The table below gives the mean nearest-neighbour distance and band gap of 13 crystals that contain zinc, calculated with BLYP in SIESTA 5.4.2. The column of mean atomic mass follows directly from each formula rather than from the calculations.

| crystal | mean nearest-neighbour distance (Å) | band gap (eV) | mean atomic mass (u) |
|---|---|---|---|
| ZnSeO4 (Pnma) | 1.80 | 1.524 | 34.7 |
| ZnSiN2 (Pna2_1) | 1.85 | 3.322 | 30.4 |
| ZnO (zinc blende) | 2.02 | 0.888 | 40.7 |
| CaZn5O6 (Cm) | 2.04 | 1.362 | 38.6 |
| ZnNi3N (Pm-3m) | 2.06 | 0.000 | 51.1 |
| ZnIn4CdO8 (F-43m) | 2.19 | 0.792 | 54.6 |
| Zn4S3O (P-43m) | 2.22 | 1.085 | 46.7 |
| ZnF2 (fluorite) | 2.23 | 3.320 | 34.5 |
| ZnS (P3_121) | 2.52 | 0.000 | 48.7 |
| ZnCd3N (Pm-3m) | 2.52 | 0.000 | 83.3 |
| La2ZnRh (P4/mmm) | 3.21 | 0.000 | 111.5 |
| La2ZnAu (P4/mmm) | 3.31 | 0.000 | 135.0 |
| BaZn (CsCl type) | 3.52 | 0.000 | 101.4 |

- Crystals with a higher mean atomic mass tend to have a larger mean nearest-neighbour distance as well.
- Compare ZnO with ZnF2: the mean atomic mass is 40.7 u for ZnO and 34.5 u for ZnF2, so higher for ZnO, whereas the mean nearest-neighbour distance of ZnO, 2.02 Å, is smaller than that of ZnF2, 2.23 Å.
- The values of mean nearest-neighbour distance span the interval between ZnSeO4, with 1.80 Å, and BaZn, with 3.52 Å.